## Table of Fermi velocity and density of states near the Fermi level for crystals that contain silicon

For 12 crystals that contain silicon, the Fermi velocity and density of states near the Fermi level were calculated with WC using Elk and are given below. Before the present calculations, all structures had been relaxed using PBEsol. The column of mean atomic mass is taken from the formulae and does not depend on the calculations.

| crystal | mean Fermi velocity (×10⁵ m/s) | DOS within 0.2 eV of the Fermi level (states/eV per atom) | mean atomic mass (u) |
|---|---|---|---|
| PdSiAs (half-Heusler) | 6.9 | 0.53 | 69.8 |
| NiSi (Pmmn) | 5.8 | 0.28 | 43.4 |
| RuSi2 (fluorite) | 5.7 | 0.74 | 52.4 |
| NiIrSi2 (Pmm2) | 5.4 | 0.29 | 76.8 |
| TaNiSi (half-Heusler) | 3.8 | 0.73 | 89.2 |
| NiIrSi (half-Heusler) | 3.6 | 0.81 | 93.0 |
| TiNbSi2 (R-3m) | 3.6 | 0.59 | 49.2 |
| Ti2SiGe (P2/m) | 3.5 | 0.56 | 49.1 |
| NbSiC2 (P3m1) | 3.0 | 0.59 | 36.3 |
| CoSi (CsCl type) | 2.5 | 0.89 | 43.5 |
| VRuSi (half-Heusler) | 2.3 | 1.48 | 60.0 |
| HfCoSi (half-Heusler) | 1.7 | 1.46 | 88.5 |

The density of states near the Fermi level ranges from 0.28 states/eV per atom for NiSi to 1.48 states/eV per atom for VRuSi. As a rule, crystals whose density of states near the Fermi level is higher have a lower Fermi velocity. The tendency is not followed by RuSi2 and Ti2SiGe. Although the density of states near the Fermi level of RuSi2 is higher (0.74 states/eV per atom against 0.56 states/eV per atom), its Fermi velocity is higher than that of Ti2SiGe (5.7 ×10⁵ m/s against 3.5 ×10⁵ m/s).